Crystals that contain nitrogen: band gaps

What follows are the calculated band gaps of 15 crystals that contain nitrogen. The method was LDA, and the program was GPAW 26.7.0. Before these calculations, the structures had already been relaxed with PBEsol. Unlike the other columns, the mean atomic mass is not a calculated value. It is read off the formula.

<table>
<tr><th>crystal</th><th>structure</th><th>band gap (eV)</th><th>mean atomic mass (u)</th></tr>
<tr><td>TaNb3N4</td><td>C2</td><td>0.34</td><td>64</td></tr>
<tr><td>Ga3AlN4</td><td>Pm</td><td>2.57</td><td>37</td></tr>
<tr><td>ZnSiN2</td><td>R-3m</td><td>2.15</td><td>30</td></tr>
<tr><td>ScAlN2</td><td>P2/m</td><td>0.56</td><td>25</td></tr>
<tr><td>Al7GaN8</td><td>Pm</td><td>3.92</td><td>23</td></tr>
<tr><td>Sn2NCl</td><td>P-4m2</td><td>0.00</td><td>72</td></tr>
<tr><td>ZrHfN2</td><td>P-6m2</td><td>0.00</td><td>74</td></tr>
<tr><td>InBSbN</td><td>P3m1</td><td>0.00</td><td>65</td></tr>
<tr><td>Zr2N2O</td><td>I4/mmm</td><td>1.53</td><td>45</td></tr>
<tr><td>Ta2VN3</td><td>P-6</td><td>0.00</td><td>76</td></tr>
<tr><td>Ga3B3As5N</td><td>P31m</td><td>1.03</td><td>53</td></tr>
<tr><td>InAlN2</td><td>Cm</td><td>1.24</td><td>42</td></tr>
<tr><td>GaBN2</td><td>P3m1</td><td>3.49</td><td>27</td></tr>
<tr><td>Si3Sn3N8</td><td>P-6</td><td>1.43</td><td>39</td></tr>
<tr><td>Ta4CN3</td><td>P-3m1</td><td>0.00</td><td>97</td></tr>
</table>

The 4 crystals that contain gallium have a mean band gap of 2.75 eV. The others average 0.66 eV. There is a clear tendency here. The band gap is usually smaller when the mean atomic mass is higher. Compare Zr2N2O with ScAlN2. The mean atomic mass is 45 u for Zr2N2O and 25 u for ScAlN2. The band gap is 1.53 eV for Zr2N2O and 0.56 eV for ScAlN2. So Zr2N2O has the higher mean atomic mass but the larger band gap.